The table lists mean nearest-neighbour distance and surface energy for 16 films with (11-20) faces that contain antimony. We compute every value with PET-OMAD-S, running UPET.

```
crystal            crystal structure    film  mean nearest-neighbour distance (Å)  surface energy (J/m²)
AlInSbN(11-20)                   R3m   7.7 Å                               2.1124                  0.333
AlIn2Sb3(11-20)                 P3m1   9.1 Å                               2.7358                  0.454
GaInSbAs(11-20)                  R3m   4.4 Å                               2.5290                  0.361
BiSb(11-20)                      R3m  11.1 Å                               2.9350                  0.562
Al2SbAs(11-20)                   R3m   8.5 Å                               2.4989                  0.615
GaInSb2(11-20)                   R3m   6.8 Å                               2.6869                  0.451
AlGa3Sb4(11-20)                 P3m1   8.6 Å                               2.6279                  0.498
In5Sb2P3(11-20)                  R3m   4.3 Å                               2.5840                  0.435
B2SbAs(11-20)                    R3m   5.3 Å                               2.0125                  1.273
SrMgCuSb2(11-20)                P3m1   4.4 Å                               2.7017                  0.512
AlIn2Sb2As(11-20)               P3m1   4.5 Å                               2.6143                  0.387
Ga5Sb3As2(11-20)                 R3m   8.5 Å                               2.5385                  0.507
AlInSbP(11-20)                  P3m1   8.6 Å                               2.4637                  0.543
In2SbN(11-20)                    R3m   5.8 Å                               2.3054                  0.355
NaSbO3(11-20)                    R-3  10.7 Å                               2.0425                  1.057
In3Sb2P(11-20)                  P3m1   6.7 Å                               2.6786                  0.452
```

Of all these crystals, AlInSbN(11-20) shows the lowest surface energy at 0.333 J/m², while B2SbAs(11-20) reaches 1.273 J/m², the highest surface energy here. In this table, mean nearest-neighbour distance and surface energy don't track each other in any clear way. Averaging the surface energy over the 9 crystals that contain indium gives 0.419 J/m². Over the remaining crystals it gives 0.718 J/m².